This table gives calculated values of linear thermal expansion coefficient at 300 K and elastic constant C12 for 9 crystals with the half-Heusler structure that contain antimony. The calculations were done with PET-OMAD-S in UPET.

\begin{tabular}{lrr}
\hline
crystal & linear thermal expansion at 300 K (×10⁻⁶/K) & C12 (GPa) \\
\hline
TaRuSb & 4.6 & 153.96 \\
ZrRuSb & 8.1 & 106.21 \\
ScPtSb & 8.6 & 82.16 \\
NbFeSb & 8.9 & 84.95 \\
VFeSb & 9.1 & 103.47 \\
LuNiSb & 11.2 & 57.95 \\
TiNiSb & 12.4 & 95.20 \\
InNiSb & 15.1 & 60.83 \\
MgAuSb & 18.5 & 59.99 \\
\hline
\end{tabular}

The highest elastic constant C12 in this table is that of TaRuSb, 153.96 GPa, while the lowest is that of LuNiSb, 57.95 GPa. There is a tendency here: the larger the linear thermal expansion coefficient at 300 K, the lower the elastic constant C12. It does not hold for every pair. Compare VFeSb with ScPtSb. Although VFeSb has the larger linear thermal expansion coefficient at 300 K of the two (9.1 ×10⁻⁶/K and 8.6 ×10⁻⁶/K), its elastic constant C12 of 103.47 GPa is higher than the 82.16 GPa of ScPtSb. Averaged over the 3 crystals that contain nickel, the elastic constant C12 is 71.33 GPa, compared with 98.46 GPa for the remaining crystals.